# Density of states near the Fermi level and substitution energy for a set of tin-doped crystals

In the following table, 15 tin-doped crystals are compared by their density of states near the Fermi level and substitution energy, each value calculated with LDA in GPAW 26.7.0.

```
crystal    crystal structure                                                                defect  DOS within 0.4 eV of the Fermi level (states/eV per atom)  substitution energy (eV)
CoNiSi4                 R-3m                                            Sn-doped, cell of 24 atoms                                                       0.20                      1.70
Ga3Sb2As                P3m1    Sn-doped, +3% biaxial strain in the (0001) plane, cell of 24 atoms                                                       0.15                      0.66
AlInSbAs                P3m1                                            Sn-doped, cell of 36 atoms                                                       0.11                      0.55
La3Si3Sb               P-6m2                                            Sn-doped, cell of 28 atoms                                                       0.53                      0.12
Al5Cu2                   P-1                                            Sn-doped, cell of 35 atoms                                                       0.33                      1.02
TiTaAl6                 Cmmm   Sn-doped, +1.5% biaxial strain in the (001) plane, cell of 32 atoms                                                       0.29                      0.71
Al4CuPt                 I422                                            Sn-doped, cell of 24 atoms                                                       0.35                      0.50
Al3Rh2Ir                Cmmm                                            Sn-doped, cell of 24 atoms                                                       0.37                      2.28
GaInSbAs                 R3m  Sn-doped, +1.5% biaxial strain in the (0001) plane, cell of 28 atoms                                                       0.16                      0.37
Li5InTl                  R3m                                            Sn-doped, cell of 28 atoms                                                       0.31                     -0.57
Si6Ge5C                   Cm                                            Sn-doped, cell of 36 atoms                                                       0.10                      0.48
AlCu6Ir                 R-3m                                            Sn-doped, cell of 32 atoms                                                       0.49                      0.98
W2Si3Ge               I4_1md                                            Sn-doped, cell of 24 atoms                                                       0.17                      1.88
Y2Ti2SiGe               P4mm                                            Sn-doped, cell of 24 atoms                                                       1.07                      0.62
Co3NiSi8               Pm-3m                                            Sn-doped, cell of 24 atoms                                                       0.26                      1.60
```

The substitution energy spans from -0.57 eV for Sn-doped Li5InTl up to 2.28 eV for Sn-doped Al3Rh2Ir. Within this set, the density of states near the Fermi level and the substitution energy do not follow each other in any clear way.